### Results for crystals of three elements: mean nearest-neighbour distance and effective hole mass

This table gives the mean nearest-neighbour distance and effective hole mass of 16 crystals of three elements. All values were calculated with r2SCAN+rVV10 using VASP 6.6.1.

| crystal | mean nearest-neighbour distance (Å) | hole mass (mₑ) |
|---|---|---|
| GeSnS2 (Pmc2_1) | 2.4695 | 0.562 |
| MgSnO2 (P4mm) | 2.0338 | 1.602 |
| Mg4HfN4 (P-43m) | 2.0943 | 1.226 |
| GeSn3Se4 (Cmc2_1) | 2.6554 | 0.425 |
| ZnPb3O4 (P4mm) | 2.2003 | 1.524 |
| Ga2TeSe (R3m) | 2.4974 | 0.271 |
| LiYTe2 (R-3m) | 3.0446 | 0.401 |
| W3Te4Se2 (P3m1) | 2.6641 | 0.632 |
| GaB2N3 (Cmcm) | 1.5036 | 0.801 |
| BaSn3O4 (Cm) | 2.1537 | 1.353 |
| HfSnS4 (P3m1) | 2.5537 | 0.930 |
| Al2GaAs3 (Imm2) | 2.4505 | 0.222 |
| Sn2TeSe (Pmn2_1) | 2.8477 | 0.192 |
| TiPtS4 (P2/m) | 2.4062 | 0.572 |
| Ge2TeSe (Pmc2_1) | 2.5996 | 0.471 |
| Ga5BN6 (P-62m) | 1.7147 | 1.844 |

- Of the crystals in the table, LiYTe2 has the largest mean nearest-neighbour distance (3.0446 Å) and GaB2N3 the smallest (1.5036 Å).
- There is a general tendency for the mean nearest-neighbour distance to be smaller when the effective hole mass is larger.
- The tendency does not hold for W3Te4Se2 and Al2GaAs3. The effective hole mass of W3Te4Se2 is larger (0.632 mₑ, against 0.222 mₑ for Al2GaAs3). Its mean nearest-neighbour distance is larger (2.6641 Å, against 2.4505 Å).